Calculated lattice thermal conductivity at 300 K, Poisson's ratio and c-axis thermal expansion coefficient at 300 K of crystals of space group P6_3/mmc

The table collects the calculated lattice thermal conductivity at 300 K, Poisson's ratio and c-axis thermal expansion coefficient at 300 K of 6 crystals of space group P6_3/mmc, obtained with PBEsol as implemented in Quantum ESPRESSO 7.5.

```
crystal  lattice thermal conductivity at 300 K (W/(m K))  Poisson's ratio  c-axis thermal expansion coefficient at 300 K (×10⁻⁶/K)
LiO                                                    6            0.220                                                       22
Si                                                    98            0.234                                                        2
NaNbS2                                                14            0.238                                                       17
NaNbSe2                                                9            0.240                                                       19
NaNbO2                                                31            0.248                                                       14
ScAuO2                                                11            0.368                                                       −4
```

In most cases, the lattice thermal conductivity at 300 K is lower where the c-axis thermal expansion coefficient at 300 K is larger. An exception to this tendency is provided by NaNbO2 and ScAuO2: NaNbO2 has the larger c-axis thermal expansion coefficient at 300 K of the two (14 ×10⁻⁶/K against -4 ×10⁻⁶/K), yet its lattice thermal conductivity at 300 K (31 W/(m K)) is higher than that of ScAuO2 (11 W/(m K)). The lattice thermal conductivity at 300 K diminishes monotonically as one element is moved down its group: NaNbO2 31 W/(m K), NaNbS2 14 W/(m K), NaNbSe2 9 W/(m K). The lattice thermal conductivity at 300 K is highest for Si (98 W/(m K)) and lowest for LiO (6 W/(m K)).